### Crystals of space group I4mm: mean nearest-neighbour distance, density and minimum direct gap

This entry covers 14 crystals of space group I4mm. Their mean nearest-neighbour distance, density and minimum direct gap come from PBEsol calculations run in SIESTA.

| crystal | mean nearest-neighbour distance (Å) | density (g/cm³) | minimum direct gap (eV) |
|---|---|---|---|
| WSiO5 | 1.725 | 4.659 | 1.654 |
| Mg2ZnSnO4 | 2.080 | 5.251 | 2.169 |
| LuYMgO4 | 2.010 | 7.151 | 3.301 |
| BaLaInO4 | 2.216 | 6.778 | 3.379 |
| TaSbO5 | 1.898 | 4.849 | 1.665 |
| LaAlPbO4 | 2.100 | 8.043 | 2.380 |
| LuMgAlO4 | 1.869 | 6.374 | 1.754 |
| ZrMoO5 | 1.866 | 3.258 | 0.713 |
| LuMgScO4 | 1.931 | 6.545 | 3.060 |
| ZrWO5 | 1.872 | 4.314 | 1.240 |
| BaSrTi2O6 | 2.089 | 5.657 | 1.784 |
| HfTiSn2O6 | 2.022 | 7.070 | 2.056 |
| YScInN3 | 2.263 | 6.238 | 0.554 |
| SrLaAlO4 | 2.081 | 5.982 | 3.233 |

Crystals with a higher density mostly have a larger minimum direct gap as well. HfTiSn2O6 does not fit this tendency. Its density is higher than that of SrLaAlO4 (7.070 g/cm³ against 5.982 g/cm³), yet its minimum direct gap is smaller (2.056 eV against 3.233 eV). On average, the density comes to 6.934 g/cm³ for the 3 crystals that contain lanthanum and to 5.579 g/cm³ for the remaining ones.